This table collects calculated mean nearest-neighbour distance and density for 13 crystals that contain phosphorus. The method throughout is PBE, and the program is VASP. The mean atomic mass needs no calculation of this kind, since it is fixed by the formula of each crystal.

```
crystal       structure  mean nearest-neighbour distance (Å)  mean atomic mass (u)  density (g/cm³)
Al2B4P5N             Cm                                 1.87                    22             2.84
Al4PN3            P-43m                                 2.00                    23             2.92
Al3SbP2              Cc                                 2.43                    44             3.11
AlGa3B2P6            Cm                                 2.14                    37             3.51
In5PS4Cl2          Amm2                                 2.61                    67             3.70
Al3In3AsP5         Pmm2                                 2.45                    55             3.80
AlGa2In3P6         P3m1                                 2.45                    58             4.08
AlGa2InAs2P2         Pm                                 2.45                    62             4.35
Al2In2Sb2AsP       Pmm2                                 2.58                    79             4.56
Cu4SnP4           P-43m                                 2.33                    55             4.91
RbCd4P3            R-3m                                 2.74                    79             5.01
LuScAsP           I-4m2                                 2.72                    81             6.44
Ta3NbAs3P            C2                                 2.59                   111            10.75
```

Broadly, the mean nearest-neighbour distance follows the mean atomic mass: a higher mean atomic mass mostly goes with a larger mean nearest-neighbour distance. Compare Ta3NbAs3P with RbCd4P3: the mean atomic mass of Ta3NbAs3P is higher (111 u against 79 u), while its mean nearest-neighbour distance is smaller (2.59 Å against 2.74 Å). This runs against the tendency.